## Tabulated work function and density of states near the Fermi level for films with (010) faces

The work function and density of states near the Fermi level of 12 films with (010) faces were calculated with PBEsol by means of SIESTA. The values are reported in the table below. All calculations were performed on structures that had been relaxed with PBE beforehand.

```
crystal        crystal structure    film  work function (eV)  DOS within 0.2 eV of the Fermi level (states/eV per atom)
ZrTi2N3(010)                Immm   4.4 Å                 2.2                                                       0.45
Hf3CN2(010)                 Immm   6.9 Å                 2.5                                                       0.25
HfTiN(010)                  Cmmm   7.5 Å                 3.1                                                       0.95
Hf2Nb3(010)                 Fmmm   7.4 Å                 4.0                                                       1.55
TiTa(010)                   Cmmm   4.6 Å                 4.1                                                       1.88
VNi2(010)                   Immm   7.1 Å                 4.1                                                       1.31
TiW(010)                    Cmmm   9.1 Å                 4.2                                                       1.48
NiPdSi2(010)              Pmc2_1  11.9 Å                 4.3                                                       0.46
W3Si5Ge(010)                Fmm2  20.7 Å                 4.3                                                       0.37
PdPtSiGe(010)             P2_1/m   7.2 Å                 4.6                                                       0.36
NiPtGe2(010)              Pmc2_1   6.1 Å                 4.7                                                       0.63
TiVO4(010)                  Cmmm  13.1 Å                 5.3                                                       0.38
```

No clear relation between the work function and the density of states near the Fermi level can be discerned in this table. The mean density of states near the Fermi level is 0.40 states/eV per atom among the 3 crystals that contain silicon and 0.99 states/eV per atom among the remaining ones. The density of states near the Fermi level ranges from 0.25 states/eV per atom for Hf3CN2(010) to 1.88 states/eV per atom for TiTa(010).